## Computed work function and mean nearest-neighbour distance, films that contain germanium

Below are work function and mean nearest-neighbour distance for 12 films that contain germanium. All values come from PBE calculations run in VASP.

```
crystal,crystal structure,film,work function (eV),mean nearest-neighbour distance (Å)
GeSn(11-20),NiAs type,6.2 Å,4.4,2.82
ZrHfGe2(100),Pmmn,6.0 Å,4.0,2.74
Ge2Sb3(11-20),–,"11 Å, Ge at the surface",4.2,2.71
ZrSiGe(010),Fdd2,11.4 Å,3.5,2.64
WSiGe(100),Cmmm,4.7 Å,4.7,2.61
W3Si5Ge(010),Fmm2,20.7 Å,4.3,2.57
PdGe(100),Pnma,8.8 Å,4.5,2.52
NbNi2Ge(100),Pmmn,6.0 Å,4.6,2.46
PdPtSiGe(100),Pmn2_1,3.6 Å,4.8,2.44
Si4GePb(11-20),P3m1,4.1 Å,4.5,2.42
Ni2SiGe(100),Pmn2_1,3.4 Å,4.6,2.23
ZnGeN2(10-10),R-3m,3.5 Å,5.1,1.93
```

The mean nearest-neighbour distance ranges from 1.93 Å for ZnGeN2(10-10) to 2.82 Å for GeSn(11-20). Mean nearest-neighbour distance and work function mostly change in opposite directions, with larger mean nearest-neighbour distances going along with smaller work functions. The trend does not always hold. WSiGe(100) has a larger mean nearest-neighbour distance than Si4GePb(11-20) (2.61 Å against 2.42 Å), yet its work function is larger: 4.7 eV compared with 4.5 eV. With mean nearest-neighbour distances of 2.64 Å and 2.61 Å, ZrSiGe(010) and WSiGe(100) are close in mean nearest-neighbour distance. Their work functions, 3.5 eV and 4.7 eV, differ clearly.